For 6 crystals with the half-Heusler structure, the lattice parameter a and maximum zone-centre phonon frequency without LO shift were calculated with MACE-MPA-0 using MACE 0.3.16, and the results are collected in the following table.

\begin{tabular}{lrr}
\hline
crystal & a (Å) & max. phonon at Γ, no LO shift (cm⁻¹) \\
\hline
NiSiC & 5.00 & 348.77 \\
NiGeC & 5.18 & 246.36 \\
NiSnC & 5.54 & 249.32 \\
NiPbC & 5.74 & 191.99 \\
ZrNiGe & 5.90 & 232.50 \\
LuAlAu & 6.53 & 200.20 \\
\hline
\end{tabular}

In this set, NiSiC stands at the top in maximum zone-centre phonon frequency without LO shift, with 348.77 cm⁻¹, and NiPbC at the bottom, with 191.99 cm⁻¹. Crystals with a higher maximum zone-centre phonon frequency without LO shift tend to have a smaller lattice parameter a, although the relation is not strict. The comparison of NiSnC with NiGeC runs against this pattern. Although NiSnC has a higher maximum zone-centre phonon frequency without LO shift (249.32 cm⁻¹ versus 246.36 cm⁻¹), its lattice parameter a of 5.54 Å is larger than that of NiGeC (5.18 Å). The maximum zone-centre phonon frequency without LO shift does not change in one direction along the series NiSiC 348.77 cm⁻¹, NiGeC 246.36 cm⁻¹, NiSnC 249.32 cm⁻¹, NiPbC 191.99 cm⁻¹, even though only one element is replaced by the next one down its group.